## Table of net spin moment per atom and formation energy: crystals of space group I4/mmm

We calculated net spin moment per atom and formation energy for 8 crystals of space group I4/mmm with PBE, running VASP 6.6.1. The values follow.

```
crystal      net moment per atom (μB)  formation energy (eV/atom)
FeCo2Ni                          1.62                        0.00
MnNi2Pd                          1.26                       -0.06
CsMn2P2                          0.73                       -0.51
ZrNb2Co9                         0.65                       -0.09
Ba3Fe4Ge16                       0.07                       -0.18
Mn4Ir7P6                         0.00                       -0.34
CaGa8Co4                         0.00                       -0.29
Ca2CoPd2As4                      0.00                       -0.71
```

Crystals with a larger net spin moment per atom mostly have a higher formation energy as well. The tendency fails for CsMn2P2 and Ba3Fe4Ge16: net spin moment per atom 0.73 μB against 0.07 μB, formation energy -0.51 eV/atom against -0.18 eV/atom. The crystal with the larger net spin moment per atom, CsMn2P2, has the lower formation energy.